The density and mean nearest-neighbour distance given here for 11 crystals that contain tin are results of PBEsol calculations carried out with VASP. The mean atomic mass column follows directly from the formula, not from the calculations.

| crystal | density (g/cm³) | mean atomic mass (u) | mean nearest-neighbour distance (Å) |
|---|---|---|---|
| Si4GeSnC4 (Imm2) | 4.482 | 35.2 | 1.980 |
| Cd2SiSnAs4 (I-4) | 5.397 | 83.9 | 2.467 |
| Sr4AlIn3Sn4 (P3m1) | 5.576 | 99.7 | 3.018 |
| HfSn3Se4S4 (R3m) | 5.513 | 81.6 | 2.602 |
| Si7SnC4 (Cm) | 3.713 | 30.3 | 1.982 |
| AuSn (CsCl type) | 12.407 | 157.8 | 3.016 |
| Mg7Sn (P-6m2) | 2.667 | 36.1 | 3.122 |
| Si4Ge4SnC (R3m) | 4.371 | 53.4 | 2.319 |
| Sr2RuSnO6 (C2/m) | 6.430 | 49.1 | 2.093 |
| SnSe2 (Fdd2) | 5.059 | 92.2 | 2.552 |
| YSnSbS4 (I-4m2) | 4.457 | 65.4 | 2.697 |

- Among the crystals listed, the density is highest for AuSn at 12.407 g/cm³ and lowest for Mg7Sn at 2.667 g/cm³.
- A tendency is seen for the mean atomic mass to be higher in crystals whose density is higher.
- This does not hold for Sr2RuSnO6 and SnSe2. The density of Sr2RuSnO6 is higher, 6.430 g/cm³ against 5.059 g/cm³, while its mean atomic mass is lower, 49.1 u against 92.2 u.
- The lower density of SnSe2 despite its heavier atoms follows from the volume per atom, which is 30.27 Å³ for SnSe2 compared with 12.68 Å³ for Sr2RuSnO6. The extra volume more than offsets the extra mass.